**Calculated density, mean nearest-neighbour distance and maximum zone-centre phonon frequency without LO shift of crystals that contain aluminium**

For 9 crystals that contain aluminium, the density, mean nearest-neighbour distance and maximum zone-centre phonon frequency without LO shift given in the table were obtained from r2SCAN calculations performed with VASP 6.6.1.

| crystal | structure | density (g/cm³) | mean nearest-neighbour distance (Å) | max. phonon at Γ, no LO shift (cm⁻¹) |
|---|---|---|---|---|
| AlInBi2 | P-4m2 | 6.596 | 2.808 | 272.7 |
| NbAlCu2 | P4/mmm | 7.432 | 2.576 | 298.2 |
| TiAl2Ag | P4/mmm | 5.460 | 2.797 | 341.7 |
| AlW | Cmmm | 11.523 | 2.687 | 364.8 |
| AlBSbP | P3m1 | 4.050 | 2.163 | 656.7 |
| AlGaO3 | R3c | 5.301 | 1.880 | 730.5 |
| Al2InCuO4 | P-6m2 | 5.682 | 1.941 | 812.6 |
| MgAl4CdO8 | F-43m | 4.417 | 1.938 | 844.1 |
| AlN | R3m | 3.271 | 1.889 | 875.5 |

The mean nearest-neighbour distance ranges from 1.880 Å for AlGaO3 to 2.808 Å for AlInBi2. In general, a larger mean nearest-neighbour distance goes along with a lower maximum zone-centre phonon frequency without LO shift in this set. Not all pairs follow the trend. For MgAl4CdO8, the mean nearest-neighbour distance is larger than for AlGaO3 (1.938 Å against 1.880 Å), while the maximum zone-centre phonon frequency without LO shift of MgAl4CdO8 (844.1 cm⁻¹) is higher than that of AlGaO3 (730.5 cm⁻¹). Calculations of this kind do not show whether all of these crystals can be made, and some of them exist only on paper.